This table covers 7 films with (001) faces. For each it gives band gap, electron affinity and ionisation energy, as calculated with PW91 using SIESTA. The crystal structures used here were relaxed beforehand with PBE.

\begin{tabular}{lrrrrr}
\hline
crystal & crystal structure & film & band gap (eV) & electron affinity (eV) & ionisation energy (eV) \\
\hline
LiAlO2(001) & P4\_12\_12 & 7.9 Å & 3.75 & 2.6 & 6.38 \\
ScN(001) & rock salt & 4.5 Å & 0.49 & 2.6 & 3.13 \\
Ta3N5(001) & Cmcm & 10.3 Å & 1.15 & 3.6 & 4.72 \\
ZnWO4(001) & P2/c & 5.0 Å & 3.81 & 3.9 & 7.68 \\
ZnP2O6(001) & C2/c & 9.5 Å & 2.48 & 4.7 & 7.13 \\
Nb3N5(001) & Cmcm & 5.2 Å & 0.43 & 4.8 & 5.25 \\
AgReO4(001) & I4\_1/a & 5.8 Å & 2.48 & 5.0 & 7.45 \\
\hline
\end{tabular}

In general, the higher the ionisation energy, the larger the band gap. AgReO4(001) and LiAlO2(001) go against this. The ionisation energy of AgReO4(001) is higher, 7.45 eV against 6.38 eV. Yet its band gap is smaller, 2.48 eV against 3.75 eV. Crystals that contain oxygen, 4 of them, have a mean band gap of 3.13 eV. The remaining ones have a mean of 0.69 eV.